# Computed elastic constant C13, volume per atom and elastic constant C44 of crystals of space group P-3m1

The table holds calculated elastic constant C13, volume per atom and elastic constant C44. It covers 11 crystals of space group P-3m1. The method is rVV10, and the program is the unnamed code.

```
crystal      C13 (GPa)  volume per atom (Å³)  C44 (GPa)
MgH2O2           15.77                 8.185      26.83
NiPtO4           31.52                11.096      17.43
Ga2Fe2O5         63.76                11.416      41.03
WMoS4            12.94                18.570      14.06
TaWS4            10.47                19.334       9.53
WTeSe            13.97                23.931      14.91
Ge2Sb2Se5        26.32                26.230      29.01
TaWTe4           13.51                27.448      13.53
In2Ge2Te5        21.25                30.798      12.38
Ga2GeBi2Te7      24.00                31.669       5.15
SnPb2I6          12.81                42.210       9.26
```

A higher elastic constant C44 tends to go with a smaller volume per atom. Compare Ge2Sb2Se5 with WMoS4. The elastic constant C44 of Ge2Sb2Se5, 29.01 GPa, is higher than the 14.06 GPa of WMoS4. The volume per atom of Ge2Sb2Se5, 26.230 Å³, is larger than the 18.570 Å³ of WMoS4. This goes against the tendency. Ga2Fe2O5 and MgH2O2 likewise break the pattern. The elastic constant C44 is higher for Ga2Fe2O5 (41.03 GPa) than for MgH2O2 (26.83 GPa). The volume per atom of Ga2Fe2O5 (11.416 Å³) is still larger than that of MgH2O2 (8.185 Å³). The 3 crystals that contain oxygen have a mean elastic constant C44 of 28.43 GPa. The others have a mean of 13.48 GPa.